## Minimum direct gap, elastic constant C12 and elastic constant C11 of crystals that contain sulfur

The table below holds calculated values of minimum direct gap, elastic constant C12 and elastic constant C11 for 13 crystals that contain sulfur. All of them come from PBE runs in VASP 6.6.1.

```
crystal     structure  minimum direct gap (eV)  C12 (GPa)  C11 (GPa)
Li2CdSiS4         I-4                    3.278       26.7      56.85
Cd6TeSe2S3       P31m                    0.505       38.2      67.99
La2Se2S         P-6m2                    1.583       62.4      72.46
CdHgS2           P3m1                    0.182       44.4      75.90
Mg3HgS4          P3m1                    1.274       45.4      80.53
NaLiS        P6_3/mmc                    3.085       29.4      81.22
CdHgS2          P-4m2                    0.222       31.6      81.22
Zn2CdS3          P3m1                    1.395       42.5     100.31
Hf2As2S         P-3m1                    0.784       25.4     108.35
TaAgS3            R3c                    1.055       65.7     109.59
AlInS3       P6_3/mmc                    1.012       74.8     114.12
MgS         rock salt                    3.619       41.9     140.71
FeS2             Pa-3                    0.514       36.1     398.12
```

MgS has the largest minimum direct gap in the table, 3.619 eV, and CdHgS2 (P3m1) the smallest, 0.182 eV. Sorting by the minimum direct gap leaves the elastic constant C12 without any clear pattern.